MACE-MPA-0 calculations in MACE gave the formation energy, elastic constant C11 and elastic constant C13 listed here for 12 crystals that contain platinum.

| crystal | structure | formation energy (eV/atom) | C11 (GPa) | C13 (GPa) |
|---|---|---|---|---|
| MnNiPt | P3m1 | -0.069 | 227.39 | 108.45 |
| MnCo6Pt | P4/mmm | 0.000 | 327.93 | 126.32 |
| Ni4Pt3SiGe3 | P3m1 | -0.320 | 196.92 | 120.08 |
| PtIrW6 | P4/mmm | 0.019 | 349.56 | 251.36 |
| AlNiCuPt | P4mm | -0.348 | 114.81 | 164.83 |
| PtRhW6 | P4/mmm | 0.052 | 344.63 | 250.57 |
| FeCo2Pt2 | I4/mmm | -0.045 | 316.08 | 197.37 |
| FeCo2Pt | P4/mmm | -0.099 | 274.43 | 160.81 |
| AlIn5Pt3 | P3m1 | -0.526 | 120.19 | 64.66 |
| Fe2NiPt | R3m | -0.015 | 283.14 | 108.72 |
| TiPdPt2 | P4mm | -0.502 | 288.82 | 184.61 |
| FeNi3Pt4 | P-4m2 | -0.122 | 300.74 | 192.05 |

Where the formation energy is higher, the elastic constant C11 tends to be higher too. Compare MnNiPt and TiPdPt2: the formation energy is -0.069 eV/atom against -0.502 eV/atom, so higher for MnNiPt, but the elastic constant C11 of MnNiPt, 227.39 GPa, is lower than the 288.82 GPa of TiPdPt2. The highest formation energy belongs to PtRhW6 (0.052 eV/atom), the lowest to AlIn5Pt3 (-0.526 eV/atom).